### Computed ionisation energy and electron affinity of films with (110) faces

This table gives the ionisation energy and electron affinity of 8 films with (110) faces. Every value was computed with r2SCAN+rVV10 using VASP. Before the calculations, each structure was relaxed with PBE.

| crystal | crystal structure | film | ionisation energy (eV) | electron affinity (eV) |
|---|---|---|---|---|
| BSb(110) | zinc blende | 3.7 Å | 5.066 | 4.085 |
| RbKAu2(110) | Heusler | 8.7 Å | 3.814 | 2.762 |
| Sn2Cl(110) | – | 9 Å, H-capped, Cl at the surface | 6.437 | 6.421 |
| AlP(110) | zinc blende | 15.6 Å | 6.008 | 4.457 |
| YScN2(110) | P4/mmm | 4.7 Å | 3.029 | 2.224 |
| Si(110) | Ia-3 | 14.1 Å, H-capped | 4.420 | 4.354 |
| Sn(110) | diamond | 11.7 Å, H-capped | 4.651 | 4.276 |
| C(110) | diamond | 6.3 Å, H-capped | 3.382 | 0.738 |

Crystals with a higher ionisation energy mostly have a larger electron affinity as well, though not without exceptions. For BSb(110) (ionisation energy 5.066 eV, electron affinity 4.085 eV) and Si(110) (ionisation energy 4.420 eV, electron affinity 4.354 eV), the tendency fails: the higher ionisation energy belongs to BSb(110), yet its electron affinity is smaller. Among all entries, Sn2Cl(110) shows the highest ionisation energy (6.437 eV) and YScN2(110) the lowest (3.029 eV).